## Crystals of space group P-4m2 that contain phosphorus: volume per atom, Poisson's ratio and bulk modulus

The table lists the volume per atom, Poisson's ratio and bulk modulus of 8 crystals of space group P-4m2 that contain phosphorus. The values were calculated with PET-MAD-S 1.6 in UPET 0.3.1.

| crystal | volume per atom (Å³) | Poisson's ratio | bulk modulus (GPa) |
|---|---|---|---|
| In2PN | 20.162 | 0.325 | 91.5 |
| In4Sb3P | 32.433 | 0.294 | 47.5 |
| AlIn5P6 | 24.776 | 0.290 | 66.7 |
| GaInP2 | 22.866 | 0.267 | 71.5 |
| Ga2SbP | 24.323 | 0.245 | 60.9 |
| AlGa3P4 | 20.304 | 0.243 | 78.7 |
| GaBP2 | 15.583 | 0.207 | 117.5 |
| B2PN | 8.793 | 0.180 | 228.4 |

B2PN has the highest bulk modulus in the table (228.4 GPa). The lowest belongs to In4Sb3P (47.5 GPa). Crystals with a larger volume per atom mostly have a lower bulk modulus.

AlIn5P6 goes against this tendency when set beside Ga2SbP. Its volume per atom is larger (24.776 Å³ against 24.323 Å³). Its bulk modulus is higher (66.7 GPa against 60.9 GPa). Averaged over the 4 crystals that contain indium, the bulk modulus is 69.3 GPa. Averaged over the others, it is 121.4 GPa.